Calculated bulk modulus and elastic constant C44, crystals of three elements

Calculations with r2SCAN in the unnamed plane-wave code gave the bulk modulus and elastic constant C44 of 11 crystals of three elements, which are listed in the table.

| crystal | bulk modulus (GPa) | C44 (GPa) |
|---|---|---|
| NbV3C4 (Pm-3m) | 312.4 | 200 |
| V2FeW (Heusler) | 250.4 | 98 |
| WSiGe (I4mm) | 210.0 | 186 |
| Ti3Co4Ag (R-3m) | 191.6 | 46 |
| Ga2CdO4 (spinel) | 182.0 | 90 |
| ScInN2 (P-3m1) | 159.6 | 107 |
| Zr2AlC (P6_3/mmc) | 130.9 | 96 |
| GeSn4C3 (P-43m) | 102.7 | 79 |
| WPbO4 (I4_1/amd) | 71.0 | 15 |
| Ag3IBr2 (P-3m1) | 42.9 | 13 |
| AgInTe2 (P-4m2) | 42.1 | 19 |

At the two ends of the range of elastic constant C44 stood NbV3C4 with 200 GPa and Ag3IBr2 with 13 GPa. A higher bulk modulus tended to go with a higher elastic constant C44 in this table. Not every pair followed it. Ti3Co4Ag had a higher bulk modulus than Zr2AlC (191.6 GPa against 130.9 GPa), but an elastic constant C44 of 46 GPa, which was lower than the 96 GPa of Zr2AlC. The 3 crystals that contain silver averaged 26 GPa in elastic constant C44, while all other crystals averaged 109 GPa.